Exercise: density, band gap and lattice parameter a for crystals of space group I4_1/a

We look at 7 crystals of space group I4_1/a. The table gives their density, band gap and lattice parameter a. The values were calculated in VASP 6.6.1 with mBEEF. Note the mean atomic mass column. It is taken from the formula, not from the calculations.

| crystal | density (g/cm³) | band gap (eV) | mean atomic mass (u) | a (Å) |
|---|---|---|---|---|
| CdWS4 | 4.0 | 0.6 | 70.7 | 5.5227 |
| CaWS4 | 3.8 | 1.3 | 58.7 | 6.2503 |
| SrWS4 | 4.0 | 1.6 | 66.6 | 6.4160 |
| ScVO4 | 4.2 | 2.8 | 26.6 | 4.8838 |
| LuVO4 | 7.0 | 2.9 | 48.3 | 4.9846 |
| YVO4 | 4.7 | 3.1 | 34.0 | 5.0483 |
| ZrSnO4 | 6.6 | 3.8 | 45.7 | 5.0912 |

Crystals with a higher mean atomic mass mostly have a larger lattice parameter a as well. The trend has exceptions. One is CdWS4. Its mean atomic mass is 70.7 u, above the 58.7 u of CaWS4. But its lattice parameter a, 5.5227 Å, is smaller than the 6.2503 Å of CaWS4.